## Work function, surface energy and density of states near the Fermi level of films that contain platinum

The following table contains calculated values: the work function, surface energy and density of states near the Fermi level of 9 films that contain platinum, obtained with r2SCAN in GPAW 26.7.0.

| crystal | crystal structure | film | work function (eV) | surface energy (J/m²) | DOS within 0.2 eV of the Fermi level (states/eV per atom) |
|---|---|---|---|---|---|
| Al2Pt(110) | antifluorite | 8.3 Å | 4.51 | 1.47 | 0.40 |
| AlPt(001) | P2_13 | 9.7 Å | 4.53 | 1.52 | 0.27 |
| Cu2Pt(010) | P2_1/m | 4.1 Å | 4.77 | 1.94 | 0.63 |
| Al3CuPt(11-20) | P3m1 | 4.2 Å | 4.75 | 1.37 | 0.35 |
| Al3NiPt(11-20) | P3m1 | 6.2 Å | 4.77 | 1.67 | 0.44 |
| PtIrSiGe(100) | Pmn2_1 | 3.6 Å | 4.79 | 1.23 | 0.44 |
| Pt2Mo(001) | Immm | 8.3 Å | 5.44 | 2.42 | 0.90 |
| NiPtRu2(110) | Pmmm | 4.3 Å | 5.29 | 2.00 | 1.50 |
| Al3NiCuPt(110) | P4mm | 6.3 Å | 4.75 | 1.25 | 0.36 |

Of the crystals listed, Pt2Mo(001) has the largest work function, 5.44 eV, and Al2Pt(110) the smallest, 4.51 eV. In general, a larger work function goes together with a higher density of states near the Fermi level. Compare Al3CuPt(11-20) with Al2Pt(110). The work function is larger for Al3CuPt(11-20) (4.75 eV, against 4.51 eV), while the density of states near the Fermi level of Al3CuPt(11-20) is lower (0.35 states/eV per atom, against 0.40 states/eV per atom). Averaged over the 5 crystals that contain aluminium, the work function is 4.66 eV. For the remaining crystals the mean is 5.07 eV.